Data set of crystals that contain lithium with transverse speed of sound, density and refractive index

In this table, 8 crystals that contain lithium appear with their transverse speed of sound, density and refractive index. None of the numbers were measured. All were calculated with LDA in Quantum ESPRESSO.

```
crystal  structure  transverse speed of sound (km/s)  density (g/cm³)  long-wavelength refractive index
Li4H3I       Pm-3m                               3.1              2.2                             2.077
LiCl     rock salt                               3.5              2.3                             1.786
LiBS2         P3m1                               3.1              2.4                             2.528
LiF      rock salt                               4.7              2.9                             1.454
Li4HI3       Pm-3m                               2.2              3.8                             2.109
LiBr     rock salt                               2.4              3.9                             1.921
Li4I3Br      Pm-3m                               2.0              4.4                             2.069
LiI      rock salt                               1.9              4.5                             2.119
```

- On the whole, transverse speed of sound and density move in opposite directions: where the transverse speed of sound is higher, the density tends to be lower.
- Not every pair follows this. LiF has a higher transverse speed of sound than Li4H3I, 4.7 km/s against 3.1 km/s, yet its density is higher: 2.9 g/cm³ against 2.2 g/cm³.
- Of all entries, LiF has the highest transverse speed of sound (4.7 km/s) and LiI the lowest (1.9 km/s).